### Calculated mean nearest-neighbour distance and density of crystals of three elements

Listed here are 14 crystals of three elements with their mean nearest-neighbour distance and density, calculated with PBEsol in VASP 6.6.1.

| crystal | structure | mean nearest-neighbour distance (Å) | density (g/cm³) |
|---|---|---|---|
| HfWC | Pnma | 2.1558 | 15.08 |
| LaZnPt2 | P4/mmm | 2.8016 | 13.26 |
| Ni2RuPb | Heusler | 2.6269 | 12.66 |
| Zn3Ag3Au2 | P4mm | 2.7288 | 12.10 |
| Ni4WMo | C2/m | 2.5224 | 11.91 |
| CaCu4Pt | P-6m2 | 2.5601 | 8.95 |
| Fe2NiB | Pnma | 2.0368 | 8.09 |
| Mg3Ni8Pd | P-4m2 | 2.4814 | 7.24 |
| AgSbSe2 | R-3m | 2.8148 | 7.06 |
| YSc3As4 | R-3m | 2.7357 | 5.22 |
| Al2Ga3Sb5 | Imm2 | 2.6523 | 5.01 |
| Li4PbN2 | I4_1/amd | 2.0552 | 4.56 |
| Ba3SbAs | Pm-3m | 3.3137 | 4.41 |
| CuAsS2 | R3m | 2.2615 | 4.23 |

In this set, the mean nearest-neighbour distance does not follow the density in any clear way. The mean nearest-neighbour distance ranges from 2.0368 Å for Fe2NiB to 3.3137 Å for Ba3SbAs.